# Effective hole mass and formation energy across crystals of four elements

The table lists the effective hole mass and formation energy of 7 crystals of four elements, calculated with PBEsol in Quantum ESPRESSO 7.5.

```
crystal    structure  hole mass (mₑ)  formation energy (eV/atom)
Zn5TeSeS3       C222             0.3                     -0.6731
Cs2MnH3F3       Fmm2             2.7                     -1.4709
ZnAlAsSe         R3m             0.2                     -0.5489
YSc2AlN4          Cm             0.5                     -1.7351
YScAlN3         P2/c             0.4                     -1.6009
Li4YNbN4        P2/m             0.5                     -1.0517
CuTeCN           R3m             0.3                      0.4162
```

In terms of formation energy, CuTeCN (0.4162 eV/atom) and YSc2AlN4 (-1.7351 eV/atom) mark the two ends of the range. Crystals with a larger effective hole mass tend to have a lower formation energy.

The tendency does not hold for Cs2MnH3F3 and YSc2AlN4. Although Cs2MnH3F3 has a larger effective hole mass (2.7 mₑ, against 0.5 mₑ for YSc2AlN4), its formation energy of -1.4709 eV/atom is higher than the -1.7351 eV/atom of YSc2AlN4. Separating the table into the 3 crystals that contain yttrium and the rest gives mean values of formation energy of -1.4626 eV/atom and -0.5692 eV/atom, respectively.